The table lists the change in volume per atom and distance to the site's neighbours of 11 point defects in crystals that contain antimony. All values were calculated with MACE-MPA-0 in MACE 0.3.16.

| crystal | crystal structure | defect | change in volume (%) | mean distance to neighbours (Å) |
|---|---|---|---|---|
| Sb2Te3 | Immm | 16.7% Bi | 2.66 | 3.2098 |
| InSb | zinc blende | Pb-doped, cell of 32 atoms | 0.91 | 2.9891 |
| Al3Sb2As | P3m1 | 12.5% Te | 0.88 | 2.7605 |
| Al2SbAs | P-4m2 | 12.5% Sn | 0.26 | 2.6619 |
| RuSb2 | Pnnm | 6.25% Sn | 0.12 | 2.9107 |
| AlGa3In2Sb6 | P3m1 | Cd-doped, cell of 36 atoms | -0.02 | 2.8161 |
| KAlSb4 | Pnma | 6.25% Te | -0.12 | 2.8847 |
| GaInSbP | Pmm2 | 12.5% Hf | -0.52 | 2.6647 |
| SrCuSb | P6_3/mmc | Ge-doped, cell of 24 atoms | -0.98 | 2.4838 |
| InFe2Sb | P-6m2 | 16.7% P | -1.36 | 2.6311 |
| Ga3SbAs2 | Cm | 5.56% Be | -1.66 | 2.3623 |

The change in volume per atom tends to follow the distance to the site's neighbours. When the distance to the site's neighbours is larger, the change in volume per atom is mostly larger. KAlSb4 with 6.25% Te and Al2SbAs with 12.5% Sn break the pattern. The distance to the site's neighbours is 2.8847 Å for KAlSb4 with 6.25% Te and 2.6619 Å for Al2SbAs with 12.5% Sn. The change in volume per atom is -0.12 % for KAlSb4 with 6.25% Te and 0.26 % for Al2SbAs with 12.5% Sn, so that of KAlSb4 with 6.25% Te is smaller. RuSb2 with 6.25% Sn and Al3Sb2As with 12.5% Te are another exception. RuSb2 with 6.25% Sn has the larger distance to the site's neighbours, with 2.9107 Å against 2.7605 Å. Yet its change in volume per atom is smaller than that of Al3Sb2As with 12.5% Te, with 0.12 % against 0.88 %. Sb2Te3 with 16.7% Bi has the largest change in volume per atom in the table, 2.66 %. Ga3SbAs2 with 5.56% Be has the smallest, -1.66 %.